# Computed change in volume per atom and distance to the site's neighbours for a set of point defects in crystals that contain tellurium

Calculations with rev-vdW-DF2 in VASP 6.6.1 yielded the change in volume per atom and distance to the site's neighbours of 9 point defects in crystals that contain tellurium, which are listed below.

<table>
<tr><th>crystal</th><th>crystal structure</th><th>defect</th><th>change in volume (%)</th><th>mean distance to neighbours (Å)</th></tr>
<tr><td>W4Te2SeS5</td><td>Cm</td><td>25% Ta</td><td>1.4</td><td>2.4897</td></tr>
<tr><td>Zr2Te3Se</td><td>P3m1</td><td>8.33% I, −0.5% biaxial strain in the (0001) plane</td><td>1.3</td><td>2.9899</td></tr>
<tr><td>TaWTe2Se2</td><td>P-6m2</td><td>Al-doped, cell of 24 atoms</td><td>1.0</td><td>2.7412</td></tr>
<tr><td>TaMoTeSe3</td><td>P3m1</td><td>16.7% Sb</td><td>0.8</td><td>2.9683</td></tr>
<tr><td>WMoTe4</td><td>P-3m1</td><td>12.5% Bi</td><td>0.1</td><td>2.9628</td></tr>
<tr><td>Sb2Te3</td><td>R-3m</td><td>Hg-doped, cell of 35 atoms</td><td>−0.6</td><td>3.1566</td></tr>
<tr><td>GeBiSbTe4</td><td>R3m</td><td>Al-doped, cell of 28 atoms</td><td>−0.7</td><td>2.7924</td></tr>
<tr><td>MoTeSe</td><td>P6_3mc</td><td>12.5% Sb</td><td>−1.3</td><td>2.7721</td></tr>
<tr><td>GeSb2Te2Se2</td><td>R3m</td><td>Mn-doped, cell of 28 atoms</td><td>−2.7</td><td>2.7218</td></tr>
</table>

The largest change in volume per atom in the table is that of W4Te2SeS5 with 25% Ta, at 1.4 %, whereas Mn-doped GeSb2Te2Se2, at −2.7 %, has the smallest. A comparison of the change in volume per atom with the distance to the site's neighbours reveals no clear trend for the crystals listed. The mean change in volume per atom is −1.3 % for the 3 crystals that contain antimony and 0.6 % for the rest of the set.